Calculated values of lattice parameter a, density and formation energy for 16 crystals of space group P3m1 that contain tellurium follow. Method: LDA, program: SIESTA 5.4.2. Not all of these crystals need be possible to make. Calculations like these cannot tell, and some of the crystals exist only on paper.

```
crystal       a (Å)  density (g/cm³)  formation energy (eV/atom)
Mo4TeSe5S2   3.2635             6.88                       -0.73
W3MoTe3Se5   3.3573             9.25                       -0.35
Mo4Te5SeS2   3.3800             7.39                       -0.46
WMo3Te7Se    3.4697             8.49                       -0.25
TaMo3Te7Se   3.5004             8.39                       -0.31
Pt4Te5SeS2   3.6633             9.79                        0.00
Al4TeSe2S    3.7584             3.58                       -0.65
Ga4TeSe2S    3.7773             5.16                       -0.53
Sn2TeSeS2    3.7997             5.67                       -0.35
Li2Ga2TeSe3  3.8367             4.80                       -0.57
Pt2Te3S      3.9288            10.11                       -0.32
In8TeSe4S3   3.9845             5.38                       -0.51
In4TeSe2S    4.0430             5.61                       -0.47
ScGaGe2Te5   4.0649             6.22                       -0.43
GaInTe2      4.1559             5.77                       -0.28
In2TeSe      4.1563             5.82                       -0.38
```

A higher density tends to go with a higher formation energy in this set. The trend breaks for Mo4TeSe5S2 and In4TeSe2S. Although the density of Mo4TeSe5S2 is higher, at 6.88 g/cm³ against 5.61 g/cm³, its formation energy of -0.73 eV/atom is lower than the -0.47 eV/atom of In4TeSe2S. Replacing one element by its heavier group neighbours raises the formation energy each time: Al4TeSe2S -0.65 eV/atom, Ga4TeSe2S -0.53 eV/atom, In4TeSe2S -0.47 eV/atom. The formation energy ranges from -0.73 eV/atom for Mo4TeSe5S2 to 0.00 eV/atom for Pt4Te5SeS2.